The table below lists the electron affinity, band gap and surface energy of 16 films with (001) faces that contain oxygen. All values were calculated with r2SCAN in VASP 6.6.1.

```
crystal         crystal structure    film  electron affinity (eV)  band gap (eV)  surface energy (J/m²)
BaO(001)                rock salt   5.5 Å                   0.800           2.24                  0.329
CsClO4(001)                 F-43m  16.2 Å                   1.164           6.27                  0.071
BiPO4(001)                   Cmcm  10.8 Å                   3.138           4.39                  0.413
BaCuO2(001)                  Cmcm   4.0 Å                   3.251           0.62                  0.705
Sb2O3(001)                   Pccn  10.8 Å                   3.294           2.08                  0.824
HfTiO4(001)                  C2/m  19.6 Å                   3.420           3.58                  0.680
MgTiO3(001)                  C2/m  19.1 Å                   3.465           3.29                  0.710
SiO2(001)                  rutile  12.1 Å                   3.627           3.32                  2.943
HfSnO4(001)                P2_1/c   5.3 Å                   4.035           3.10                  1.543
LiInSi2O6(001)               C2/c   7.6 Å                   4.105           2.15                  1.577
Ag2CO3(001)                P2_1/m   4.9 Å                   4.120           1.80                  0.504
TiO2(001)                  P2_1/c  10.0 Å                   4.834           3.19                  0.956
TaNO(001)                  P2_1/c   7.7 Å                   4.861           2.25                  1.799
SnO2(001)                P4_2/mnm   6.4 Å                   5.822           1.36                  2.013
PbO2(001)                  rutile   8.5 Å                   6.586           0.18                  1.374
Nb2Cu3O8(001)                 P-1  17.3 Å                   6.844           0.73                  1.017
```

The electron affinity mostly follows the surface energy, so that a higher surface energy tends to come with a larger electron affinity. Nb2Cu3O8(001) and SiO2(001) are one counterexample. The surface energy of SiO2(001) (2.943 J/m²) is higher than that of Nb2Cu3O8(001) (1.017 J/m²), but the electron affinity of SiO2(001) (3.627 eV) is smaller than that of Nb2Cu3O8(001) (6.844 eV). The highest surface energy in the table belongs to SiO2(001) (2.943 J/m²), and the lowest to CsClO4(001) (0.071 J/m²).